**Minimum direct gap and ionisation energy of films with (110) faces**

Table 1 lists the minimum direct gap and ionisation energy of 10 films with (110) faces, calculated at the SCAN level with VASP 6.6.1. Structural relaxation had been carried out beforehand with PBE.

| crystal | crystal structure | film | minimum direct gap (eV) | ionisation energy (eV) |
|---|---|---|---|---|
| NaBr(110) | rock salt | 4.3 Å | 4.7 | 6.580 |
| TiSnO4(110) | I4_1md | 9.5 Å | 2.8 | 8.193 |
| LiBiI4(110) | Imma | 12.5 Å | 2.1 | 6.463 |
| KAg3Se2(110) | C2/m | 12.7 Å | 1.9 | 4.988 |
| MgGeP2(110) | I-42d | 4.1 Å | 1.6 | 5.898 |
| SiGe(110) | zinc blende | 11.9 Å, H-capped | 1.3 | 4.713 |
| Sn4PbTe5(110) | I4/mmm | 12.9 Å | 0.6 | 4.219 |
| Ge(110) | diamond | 18.3 Å, H-capped | 0.5 | 4.445 |
| YN(110) | rock salt | 8.7 Å | 0.3 | 2.694 |
| PbS(110) | rock salt | 10.6 Å | 0.2 | 4.549 |

Among the crystals listed, the highest ionisation energy is found for TiSnO4(110), at 8.193 eV, while YN(110) has the lowest, at 2.694 eV. A larger minimum direct gap is, for most entries, accompanied by a higher ionisation energy. For Sn4PbTe5(110) and PbS(110), the trend does not hold: the minimum direct gap is 0.6 eV for Sn4PbTe5(110) and 0.2 eV for PbS(110), whereas the ionisation energy is 4.219 eV and 4.549 eV, respectively, so the ionisation energy of Sn4PbTe5(110) is lower.